# Outward shift of the neighbours and defect formation energy of zirconium vacancies in crystals that contain oxygen

This table lists outward shift of the neighbours and defect formation energy for 15 zirconium vacancies in crystals that contain oxygen, all calculated with MACE-MPA-0 in MACE 0.3.16.

```
crystal,crystal structure,defect,mean outward shift of neighbours (Å),defect formation energy (eV)
ZrO2,P4_2/nmc,"Zr vacancy, cell of 23 atoms",0.368,15.33
ZrNbO4,P-4m2,"Zr vacancy, cell of 23 atoms",0.338,4.88
Zr3HfO8,P-42m,"Zr vacancy (4-fold site), cell of 23 atoms",0.332,15.45
ZrCd2O4,spinel,"Zr vacancy, cell of 27 atoms",0.290,13.40
ZrHf3O8,P-42m,"Zr vacancy, cell of 47 atoms",0.220,13.40
Zr3Hf3N4O6,Cm,"Zr vacancy (site 3 of 3), cell of 31 atoms",0.173,10.41
ZrSiO,P4/nmm,"Zr vacancy, cell of 23 atoms",0.168,3.30
Zr2CO,R-3m,"Zr vacancy, cell of 27 atoms",0.112,2.80
BaZrO3,Cmmm,"Zr vacancy, +0.8% biaxial strain in the (110) plane, cell of 29 atoms",0.101,15.81
BaZr2PbO6,I4mm,"Zr vacancy, cell of 29 atoms",0.098,14.98
Ba2ZrHfO6,P4/mmm,"Zr vacancy, cell of 39 atoms",0.094,15.53
Ba2ZrSnO6,Fm-3m,"Zr vacancy, cell of 39 atoms",0.092,14.91
Ba3Zr2O7,I4/mmm,"Zr vacancy, cell of 23 atoms",0.088,15.63
ZrTiGe2O8,Immm,"Zr vacancy, cell of 47 atoms",0.046,14.28
Zr4O,Pm-3m,"Zr vacancy (14-fold site), cell of 39 atoms",0.016,0.79
```

Of all the crystals listed, the Zr vacancy in BaZrO3 comes out with the highest defect formation energy, 15.81 eV, while the Zr vacancy in Zr4O has the lowest, 0.79 eV. If you try to line up defect formation energy against outward shift of the neighbours here, no pattern really shows up. The Zr vacancy in Zr3HfO8 and the Zr vacancy in Ba3Zr2O7 have nearly the same defect formation energy, 15.45 eV and 15.63 eV, but their outward shift of the neighbours differs clearly: 0.332 Å against 0.088 Å.

The defect energies are for neutral defects, with atoms exchanged with the pure elements.